Maximum zone-centre phonon frequency without LO shift, mean nearest-neighbour distance, minimum optical phonon frequency and density in crystals that contain silicon, calculated values

Listed below are 9 crystals that contain silicon with their maximum zone-centre phonon frequency without LO shift, mean nearest-neighbour distance, minimum optical phonon frequency and density, all calculated in MACE with MACE-MPA-0.

| crystal | max. phonon at Γ, no LO shift (cm⁻¹) | mean nearest-neighbour distance (Å) | min. optical phonon at Γ (cm⁻¹) | density (g/cm³) |
|---|---|---|---|---|
| Hf2ZnSi (P4/mmm) | 247.86 | 2.84 | 62.2 | 10.631 |
| Hf2WSiO8 (I-4m2) | 900.36 | 1.85 | -40.5 | 7.974 |
| CoMoSi2 (P4/mmm) | 317.70 | 2.47 | 98.4 | 7.211 |
| Co2PtSi6 (Immm) | 370.79 | 2.35 | 83.7 | 6.356 |
| Si2Bi2O (I4/mmm) | 974.11 | 2.15 | 18.3 | 5.054 |
| ZrTi2Si2 (I4/mmm) | 477.86 | 2.53 | 122.4 | 4.876 |
| ZnSi2SnO7 (C2) | 1094.19 | 1.71 | 20.8 | 4.535 |
| YTiSi (P4/nmm) | 276.95 | 2.77 | 112.7 | 4.496 |
| Cd2SiH2O5 (Imm2) | 3633.03 | 1.52 | -112.4 | 3.815 |

The minimum optical phonon frequency and the mean nearest-neighbour distance mostly rise together across the table. Compared with Hf2ZnSi, CoMoSi2 has the higher minimum optical phonon frequency (98.4 cm⁻¹ against 62.2 cm⁻¹) and still the smaller mean nearest-neighbour distance (2.47 Å against 2.84 Å).

ZrTi2Si2 has the highest minimum optical phonon frequency in the table (122.4 cm⁻¹). The lowest belongs to Cd2SiH2O5 (-112.4 cm⁻¹). Averaged over the 4 crystals that contain oxygen, the minimum optical phonon frequency is -28.5 cm⁻¹, against 95.9 cm⁻¹ for the rest.

Negative entries in the phonon table stand for imaginary frequencies. An imaginary frequency indicates that the structure, as given, is not stable.